Band gap and effective hole mass of crystals of space group C2/m from calculation

Below are 6 crystals of space group C2/m. Their band gap and effective hole mass come from PBEsol calculations carried out in VASP. Only the mean atomic mass is taken from the formula. The other values are calculated.

<table>
<tr><th>crystal</th><th>mean atomic mass (u)</th><th>band gap (eV)</th><th>hole mass (mₑ)</th></tr>
<tr><td>Ba5SeS4</td><td>89</td><td>1.950</td><td>0.55</td></tr>
<tr><td>LaTaPb2O6</td><td>83</td><td>1.808</td><td>0.82</td></tr>
<tr><td>Sc2Al3GaN6</td><td>27</td><td>1.631</td><td>0.51</td></tr>
<tr><td>Ca2HfPtO6</td><td>55</td><td>1.362</td><td>2.71</td></tr>
<tr><td>LiCrO2</td><td>23</td><td>1.192</td><td>2.19</td></tr>
<tr><td>Sc9AlIn2N12</td><td>35</td><td>0.556</td><td>0.42</td></tr>
</table>

Crystals with a larger band gap mostly have a higher mean atomic mass as well. The tendency does not hold for Sc2Al3GaN6 and Ca2HfPtO6. Although Sc2Al3GaN6 has the larger band gap, 1.631 eV compared with 1.362 eV, its mean atomic mass of 27 u is lower than the 55 u of Ca2HfPtO6. Among these crystals, Sc9AlIn2N12 has the smallest band gap, 0.556 eV, while that of Ba5SeS4 is largest, 1.950 eV.

A band gap from PBEsol is typically smaller than the measured one.